**Computed maximum atomic spin moment and maximum gap near the Fermi level of point defects in crystals that contain oxygen**

Calculated values of maximum atomic spin moment and maximum gap near the Fermi level follow for 8 point defects in crystals that contain oxygen. Method: r2SCAN. Program: GPAW.

```
crystal    crystal structure                                      defect  max. spin moment of an atom (μB)  max. gap near the Fermi level (eV)
AlFeBi2O6                 R3                  Pb-doped, cell of 40 atoms                              4.06                                1.51
SnO2                P4_2/mnm                  Mo-doped, cell of 24 atoms                              1.62                                1.05
NbAlO4                  C2/m                                      25% Sn                              0.49                                3.04
RbSO2F                P2_1/m                                     12.5% H                              0.34                                1.80
MgZnO2                    Pm  Zn vacancy (site 2 of 3), cell of 23 atoms                              0.34                                2.11
K2MoO4                spinel                                     12.5% V                              0.18                                4.32
AlPO4                 C222_1                  Zn-doped, cell of 24 atoms                              0.10                                5.87
ZrHfO4                  Pban                   Y-doped, cell of 24 atoms                              0.05                                4.69
```

The trend is negative. Crystals whose maximum gap near the Fermi level is larger usually show a smaller maximum atomic spin moment. An exception: NbAlO4 with 25% Sn has a larger maximum gap near the Fermi level than RbSO2F with 12.5% H (3.04 eV, 1.80 eV), but a larger maximum atomic spin moment (0.49 μB, 0.34 μB). The maximum gap near the Fermi level ranges from 1.05 eV for Mo-doped SnO2 to 5.87 eV for Zn-doped AlPO4.